Below are 7 crystals that contain bromine. Their minimum direct gap and mean nearest-neighbour distance come from calculations with PBEsol+D3 in SIESTA.

| crystal | structure | minimum direct gap (eV) | mean nearest-neighbour distance (Å) |
|---|---|---|---|
| Cs3BrCl2 | P-3m1 | 4.679 | 3.4704 |
| BiSBr | Pnma | 1.795 | 2.7923 |
| MgZnBr4 | P2/m | 3.564 | 2.6227 |
| Rb3BrCl2 | P-3m1 | 4.543 | 3.3099 |
| LiAsBr4 | C2/m | 2.062 | 2.6595 |
| Na3BrCl2 | P-3m1 | 4.344 | 2.8256 |
| K3BrCl2 | P-3m1 | 4.688 | 3.1553 |

Cs3BrCl2 has the largest mean nearest-neighbour distance in the table, at 3.4704 Å. MgZnBr4 has the smallest mean nearest-neighbour distance, at 2.6227 Å. The minimum direct gap and the mean nearest-neighbour distance tend to rise together. A crystal with a larger minimum direct gap usually has a larger mean nearest-neighbour distance too. MgZnBr4 and BiSBr go against this trend. The minimum direct gap of MgZnBr4 is larger (3.564 eV against 1.795 eV). But its mean nearest-neighbour distance is smaller (2.6227 Å against 2.7923 Å). In the series Na3BrCl2 2.8256 Å, K3BrCl2 3.1553 Å, Rb3BrCl2 3.3099 Å, Cs3BrCl2 3.4704 Å, one element moves down its group. The mean nearest-neighbour distance goes up every time.